Crystals that contain manganese: longitudinal speed of sound, mean nearest-neighbour distance, shear modulus and formation energy

This table lists 10 crystals that contain manganese. For each one it gives the longitudinal speed of sound, mean nearest-neighbour distance, shear modulus and formation energy. All values were calculated with MACE-MPA-0 in MACE.

| crystal | longitudinal speed of sound (km/s) | mean nearest-neighbour distance (Å) | shear modulus (GPa) | formation energy (eV/atom) |
|---|---|---|---|---|
| Na2Li4MnCl8 (I4/mmm) | 4.374 | 2.62 | 13 | -1.7565 |
| Mn3Co2IrGe6 (Cmmm) | 5.360 | 2.47 | 76 | -0.1804 |
| TiNb2MnP2 (Pmn2_1) | 6.641 | 2.46 | 89 | -0.8971 |
| Mn2CdReGe2 (Cccm) | 4.402 | 2.58 | 56 | 0.1392 |
| MnFe4Co3 (Cmm2) | 5.809 | 2.44 | 77 | 0.0170 |
| V2MnFe (P4/mmm) | 6.713 | 2.48 | 95 | -0.2417 |
| MnFeNi6 (Fm-3m) | 6.403 | 2.52 | 104 | -0.1126 |
| LuMnHg2 (P4/mmm) | 2.833 | 2.97 | 27 | -0.0921 |
| MnFeB2 (Pmc2_1) | 7.667 | 1.94 | 161 | -0.4559 |
| MnCo3Ge3Pb (R3) | 3.991 | 2.43 | 37 | 0.0517 |

The longitudinal speed of sound runs from 2.833 km/s for LuMnHg2 up to 7.667 km/s for MnFeB2. Now compare the longitudinal speed of sound with the shear modulus. A higher longitudinal speed of sound mostly comes with a higher shear modulus.

Here's an exception. The longitudinal speed of sound of Na2Li4MnCl8, 4.374 km/s, is higher than the 2.833 km/s of LuMnHg2. Even so, the shear modulus of Na2Li4MnCl8 is lower: 13 GPa, where LuMnHg2 has 27 GPa. Mean longitudinal speed of sound: 6.648 km/s for the 4 crystals that contain iron, 4.600 km/s for the others.